# Volume per atom and density in crystals of space group P-3m1

The table lists the volume per atom and density of 16 crystals of space group P-3m1, calculated with rev-vdW-DF2 in VASP. Unlike the other columns, the mean atomic mass is obtained directly from the formula and not from the calculations.

\begin{tabular}{lrrr}
\hline
crystal & volume per atom (Å³) & mean atomic mass (u) & density (g/cm³) \\
\hline
W2Te3Se & 24.2 & 138 & 9.494 \\
HfWTe3S & 25.5 & 130 & 8.425 \\
Hf2TaSe6 & 23.7 & 112 & 7.862 \\
Bi4P2Se3 & 27.2 & 126 & 7.708 \\
Ni3PtO8 & 10.4 & 42 & 6.654 \\
Sn2As2Te4S & 28.2 & 103 & 6.084 \\
Sc2GeSb2Te7 & 30.5 & 108 & 5.888 \\
ZnCdTe2 & 31.1 & 108 & 5.777 \\
GeSn3Se8 & 25.4 & 88 & 5.771 \\
Ge2Sb2Se5 & 25.1 & 87 & 5.764 \\
Ga2Se3 & 22.3 & 75 & 5.606 \\
Sc2GeSb2Se7 & 25.3 & 80 & 5.244 \\
Zr3Se4S2 & 24.2 & 73 & 4.982 \\
GeP & 20.5 & 52 & 4.202 \\
Sc2GeSb2S7 & 22.4 & 53 & 3.901 \\
ZrTi2S6 & 19.9 & 42 & 3.511 \\
\hline
\end{tabular}

In general, the mean atomic mass is higher where the density is higher. Ni3PtO8 departs from this tendency: its density is higher than that of Sc2GeSb2Se7 (6.654 g/cm³ against 5.244 g/cm³), yet its mean atomic mass is lower (42 u against 80 u). Although its atoms are heavier, Sc2GeSb2Se7 is the less dense of the two because they occupy more space, with a volume per atom of 25.3 Å³ against 10.4 Å³ for Ni3PtO8. Averaged over the 5 crystals that contain tellurium, the density is 7.134 g/cm³. Over the other crystals it is 5.564 g/cm³. The density increases at every step of the series Sc2GeSb2S7 3.901 g/cm³, Sc2GeSb2Se7 5.244 g/cm³, Sc2GeSb2Te7 5.888 g/cm³, where a single element moves down its group.